# Crystals that contain cobalt: Fermi velocity and density of states near the Fermi level

Values of Fermi velocity and density of states near the Fermi level for 7 crystals that contain cobalt follow. They were calculated with revPBE in Quantum ESPRESSO. All calculations used structures relaxed earlier with PBEsol. The mean atomic mass is not calculated but follows from the formula.

| crystal | structure | mean Fermi velocity (×10⁵ m/s) | DOS within 0.2 eV of the Fermi level (states/eV per atom) | mean atomic mass (u) |
|---|---|---|---|---|
| HfCoSi | half-Heusler | 1.778 | 1.4 | 88.5 |
| CoNi2Pt | Pmmm | 2.680 | 1.2 | 92.8 |
| CoNiCu | Imm2 | 2.418 | 1.1 | 60.4 |
| CoCu2Pt | Pmmm | 2.632 | 1.1 | 95.3 |
| FeCo2Ni | P-6m2 | 2.605 | 1.1 | 58.1 |
| Al2CoRu | P4/mmm | 3.995 | 0.5 | 53.5 |
| Al2CoW | P4/mmm | 4.206 | 0.5 | 74.2 |

Of all entries, Al2CoW has the highest Fermi velocity and HfCoSi the lowest Fermi velocity, at 4.206 ×10⁵ m/s and 1.778 ×10⁵ m/s. A higher Fermi velocity tends to go with a lower density of states near the Fermi level, with some exceptions. The trend does not hold for CoNi2Pt and CoNiCu. CoNi2Pt has the higher Fermi velocity, 2.680 ×10⁵ m/s against 2.418 ×10⁵ m/s, but its density of states near the Fermi level is higher, 1.2 states/eV per atom against 1.1 states/eV per atom.